## Calculated values of mean nearest-neighbour distance and surface energy for films with (001) faces that contain oxygen

I ran SevenNet-l3i5+D3(BJ) calculations in SevenNet 0.13.0 for 11 films with (001) faces that contain oxygen, and the table gives the mean nearest-neighbour distance and surface energy that came out of them.

\begin{tabular}{lrrrr}
\hline
crystal & crystal structure & film & mean nearest-neighbour distance (Å) & surface energy (J/m²) \\
\hline
Ba2HfO4(001) & I4/mmm & 13.6 Å & 2.281 & 0.7 \\
MgO(001) & rock salt & 6.2 Å & 2.102 & 1.3 \\
HfO2(001) & Pbca & 15.1 Å & 2.063 & 2.0 \\
ZrO2(001) & rutile & 6.5 Å & 1.976 & 1.6 \\
ZrTiO4(001) & P2\_1 & 10.3 Å & 1.972 & 2.4 \\
TiO2(001) & I4\_1/amd & 9.6 Å & 1.943 & 1.3 \\
AgAsO2(001) & C2 & 6.3 Å & 1.909 & 0.5 \\
ScAlO3(001) & C2/m & 17.3 Å & 1.822 & 1.9 \\
SiO2(001) & rutile & 6.7 Å & 1.710 & 3.0 \\
Ag2CO3(001) & P2\_1/m & 14.8 Å & 1.590 & 0.6 \\
ZnP2O6(001) & C2/c & 7.1 Å & 1.574 & 1.3 \\
\hline
\end{tabular}

The surface energy ranges from 0.5 J/m² for AgAsO2(001) to 3.0 J/m² for SiO2(001). There is no clear tendency linking the mean nearest-neighbour distances and the surface energies of these crystals.